Data for crystals that contain oxygen: transverse speed of sound and effective electron mass

This table holds calculated transverse speed of sound and effective electron mass for 7 crystals that contain oxygen. I ran the calculations in the unnamed plane-wave code at the PBEsol level.

```
crystal       structure  transverse speed of sound (km/s)  electron mass (mₑ)
MgTiGeO5           Amm2                              4.22               1.027
KNa2AsO4          I-42m                              2.57               0.448
Mg2TaSb3O12        Cmm2                              3.85               0.398
CaPbO3              R-3                              2.59               0.346
Mg2Zn2SiSnO8       Imm2                              3.48               0.277
AlGa2InO6            Cm                              3.40               0.253
MgCdGeSnO6           R3                              3.69               0.229
```

I see no clear relation between the transverse speed of sound and the effective electron mass in this table. No crystal here has an effective electron mass above that of MgTiGeO5 (1.027 mₑ) or below that of MgCdGeSnO6 (0.229 mₑ).